Crystals of space group P-3m1: elastic constant C33 and Grüneisen parameter

The following table contains calculated elastic constant C33 and Grüneisen parameter for 10 crystals of space group P-3m1. The calculations used PET-OMAD-S as implemented in UPET.

| crystal | C33 (GPa) | Grüneisen parameter at 300 K |
|---|---|---|
| Sc2InN3 | 353.17 | 1.846 |
| ScIn2N3 | 325.89 | 2.005 |
| TiAl | 208.76 | -0.038 |
| Cd3Pd2 | 198.95 | 2.408 |
| In3Pd2 | 195.21 | 2.258 |
| CaMg2N2 | 170.15 | 1.449 |
| CaBe2As2 | 142.37 | 1.232 |
| SrMg2As2 | 82.95 | 1.389 |
| CdPb2Te3 | 57.96 | 1.893 |
| Pb3Te2S | 55.46 | 2.694 |

Sc2InN3 has the highest elastic constant C33 in the table, 353.17 GPa. The lowest value, 55.46 GPa, belongs to Pb3Te2S. No clear relation between the Grüneisen parameter and the elastic constant C33 is apparent in the table.